## Tantalum-doped crystals and their substitution energy and change in volume per atom

For 14 tantalum-doped crystals, the substitution energy and change in volume per atom were calculated with PET-OMat-S, using UPET 0.3.1. The results are given in the following table.

```
crystal     crystal structure                      defect  substitution energy (eV)  change in volume (%)
CaIrO3                   Cmcm  Ta-doped, cell of 30 atoms                    -6.634                   1.0
NbSi2                  P6_422  Ta-doped, cell of 27 atoms                     0.190                  -0.1
Hf4BiAsP2               P-6m2  Ta-doped, cell of 32 atoms                     1.326                  -0.6
Si2GeSnO8                Immm  Ta-doped, cell of 48 atoms                    -3.628                  -0.3
NbN                   WC type  Ta-doped, cell of 36 atoms                    -0.145                  -0.1
W2MoSi6                  C222  Ta-doped, cell of 36 atoms                    -0.559                   0.6
TiVSiGe                  Pmm2  Ta-doped, cell of 32 atoms                     0.605                   0.4
GaAs              zinc blende  Ta-doped, cell of 32 atoms                     2.224                   1.2
HfTi3                  P4/mmm  Ta-doped, cell of 32 atoms                     0.102                  -0.7
HfNbGa4                  Pmmm  Ta-doped, cell of 36 atoms                     0.409                   0.0
NbAlO4                   C2/m  Ta-doped, cell of 36 atoms                    -1.065                  -0.2
Hf2Ti2NbN5                R3m  Ta-doped, cell of 40 atoms                    -0.115                  -0.1
V2CoNiSi2               P-4m2  Ta-doped, cell of 24 atoms                     0.045                   1.6
Ge                    diamond  Ta-doped, cell of 32 atoms                     2.928                   1.0
```

The change in volume per atom did not follow the substitution energy in any recognizable way among these crystals. The largest change in volume per atom in the table was found for Ta-doped V2CoNiSi2 (1.6 %), the smallest for Ta-doped HfTi3 (-0.7 %). Averaged over the 4 crystals that contain hafnium, the change in volume per atom was -0.3 %, compared with 0.5 % for the remaining crystals. Defect energies were computed for the neutral state, taking the pure elements as the reference for atoms added or removed.